# Calculated band gap, ionisation energy and electron affinity for films that contain silicon

The table lists band gap, ionisation energy and electron affinity for 7 films that contain silicon. All values were calculated with revPBE in GPAW. Before these calculations, each structure was relaxed with PBEsol.

\begin{tabular}{lrrrrr}
\hline
crystal & crystal structure & film & band gap (eV) & ionisation energy (eV) & electron affinity (eV) \\
\hline
SiO2(100) & rutile & 10.5 Å & 4.70 & 8.28 & 3.58 \\
Al2SiGeO7(010) & Cm & 11.8 Å & 3.07 & 6.97 & 3.90 \\
SiGeN2O(001) & P2\_1 & 19.3 Å & 2.86 & 6.19 & 3.32 \\
CdSiP2(11-20) & R3m & 3.9 Å & 1.39 & 5.50 & 4.11 \\
Si2GeSn(11-20) & R3m & 8.2 Å, H-capped & 1.27 & 4.52 & 3.25 \\
Si2GeN4(010) & P2\_1/m & 7.4 Å & 1.13 & 5.70 & 4.57 \\
Si3GeSn2(100) & Imm2 & 6.2 Å, H-capped & 1.08 & 4.56 & 3.48 \\
\hline
\end{tabular}

Sorting by band gap roughly sorts by ionisation energy too. The crystals with a larger band gap mostly show a higher ionisation energy. Not every pair fits. For CdSiP2(11-20), the band gap is 1.39 eV, larger than the 1.13 eV of Si2GeN4(010). Its ionisation energy of 5.50 eV is lower than the 5.70 eV of Si2GeN4(010). The largest band gap belongs to SiO2(100), at 4.70 eV. The smallest belongs to Si3GeSn2(100), at 1.08 eV. A mean band gap of 3.54 eV holds for the 3 crystals that contain oxygen. The remaining ones average 1.22 eV.